Listed here are 12 crystals of space group I-42m together with their band gaps. The calculations used SCAN as implemented in VASP. Geometries come from a prior relaxation with PBEsol. The mean atomic mass is not a calculated result. It follows from the formula.

```
crystal    band gap (eV)  mean atomic mass (u)
LaAl2BiO6           2.85                  49.8
K3TaO8              3.85                  35.5
Zr3HfSe8            0.81                  90.3
SrCaTi2O6           2.68                  31.9
Cs3TaO8             3.88                  59.0
LaYAl2O6            4.22                  37.8
Rb3TaO8             3.86                  47.1
SrCaPb2O6           0.45                  63.8
SrTi2PbO6           2.30                  48.7
LaAl2FeO6           0.90                  34.5
HfTi3O8             2.95                  37.5
Li2CoSnS4           1.35                  40.0
```

In this table, band gap and mean atomic mass show no clear relation. Averaged over the 3 crystals that contain tantalum, the band gap is 3.86 eV. The remaining crystals average 2.06 eV.